For each of 16 point defects in crystals that contain lanthanum, the table gives the maximum gap near the Fermi level, maximum shift of a host atom and outward shift of the neighbours as calculated with PBEsol in the unnamed code.

```
crystal    crystal structure                                                                defect  max. gap near the Fermi level (eV)  max. shift of a host atom (Å)  mean outward shift of neighbours (Å)
LaGaSe2O              Pca2_1                                           O vacancy, cell of 39 atoms                                 0.6                           0.58                                  0.19
KLaZnH6                 P3m1                                          La vacancy, cell of 53 atoms                                 1.4                           0.32                                  0.27
KLaTi2O6                Amm2                                           K vacancy, cell of 39 atoms                                 1.9                           0.07                                  0.03
LaLuY2O6                P3m1               O vacancy (next to 3 La, 6 O and 3 Y), cell of 29 atoms                                 2.5                           0.07                                  0.02
Ba2LaTaO6               Pmm2                                   La-on-Ba antisite, cell of 30 atoms                                 2.5                           0.77                                 -0.15
LaGaO3                  Imma                                   Ga-on-La antisite, cell of 30 atoms                                 2.5                           0.58                                 -0.37
La2LuScO6                 Pm                             O vacancy (site 4 of 6), cell of 29 atoms                                 2.6                           0.18                                  0.15
CsLaS2                  R-3m  Cs vacancy, +2% biaxial strain in the (0001) plane, cell of 27 atoms                                 2.6                           0.10                                  0.07
La2Ti2O7              Cmc2_1                             O vacancy (site 1 of 7), cell of 43 atoms                                 2.8                           0.73                                  0.03
Ba2LaNbO6               I4/m                                   Ba-on-La antisite, cell of 40 atoms                                 3.2                           0.13                                  0.10
La5YO9                    Cm                             O vacancy (site 4 of 9), cell of 44 atoms                                 3.2                           0.15                                  0.10
LaTaSi2O8              I-4m2                                          La vacancy, cell of 47 atoms                                 3.3                           0.14                                 -0.02
Ba2LaSbO6                R-3                                          Sb vacancy, cell of 39 atoms                                 3.6                           0.32                                  0.25
LaCl3                 P6_3/m                                          Cl vacancy, cell of 23 atoms                                 3.7                           0.15                                  0.07
La2O3                  P-3m1                                          La vacancy, cell of 29 atoms                                 3.9                           0.90                                  0.33
LaAlO3                  R-3c                                          Al vacancy, cell of 39 atoms                                 3.9                           0.13                                  0.09
```

The maximum gap near the Fermi level does not follow the outward shift of the neighbours in any consistent way here.